Exercise: minimum direct gap and electron affinity for a set of films with (110) faces that contain nitrogen

In the table, 8 films with (110) faces that contain nitrogen appear with their minimum direct gap and electron affinity. Each value was calculated with HSE06@PBE in GPAW 26.7.0. All crystal structures had been relaxed beforehand with PBEsol.

```
crystal	crystal structure	film	minimum direct gap (eV)	electron affinity (eV)
HfNF(110)	half-Heusler	12.7 Å	4.59	1.447
Ca3BN3(110)	P4/mmm	10.0 Å	1.74	1.739
Si2N2O(110)	Cmc2_1	9.4 Å	5.39	2.517
GaAlN2(110)	P4/mmm	6.2 Å	2.45	3.456
Al3P2N(110)	–	12 Å, N at the surface	1.32	3.948
BC2N(110)	P222_1	7.7 Å	1.28	4.333
Si4AsN3O2(110)	–	9 Å, As at the surface	2.19	4.446
In2PN(110)	–	8 Å, N at the surface	0.32	5.075
```

The electron affinity was largest for In2PN(110) and smallest for HfNF(110), with values of 5.075 eV and 1.447 eV. As a rule, though not without exceptions, the crystals with the larger minimum direct gap were those with the smaller electron affinity. This did not hold for GaAlN2(110) and Ca3BN3(110). Although the minimum direct gap was larger for GaAlN2(110) (2.45 eV) than for Ca3BN3(110) (1.74 eV), the electron affinity of GaAlN2(110) (3.456 eV) was larger than that of Ca3BN3(110) (1.739 eV).